## Density, mean nearest-neighbour distance and band gap of crystals that contain nitrogen

For 7 crystals that contain nitrogen we calculated the density, mean nearest-neighbour distance and band gap with PBEsol, using SIESTA 5.4.2, and the results are collected in the following table.

| crystal | structure | density (g/cm³) | mean nearest-neighbour distance (Å) | band gap (eV) |
|---|---|---|---|---|
| HfTiN2 | P4/mmm | 10.0 | 2.19 | 0.00 |
| Zr3TiN4 | Pm-3m | 6.9 | 2.25 | 0.00 |
| Zr6CN5 | C2/m | 7.2 | 2.28 | 0.00 |
| ScInN2 | P-6m2 | 5.5 | 2.16 | 0.26 |
| Sc2GaInN4 | P3m1 | 4.9 | 2.05 | 1.50 |
| ZrSi2N4 | P2_1/m | 3.9 | 1.79 | 1.87 |
| Si3N4 | P31c | 3.1 | 1.74 | 4.48 |

As a rule of thumb for this table, the band gap is smaller in crystals whose mean nearest-neighbour distance is larger.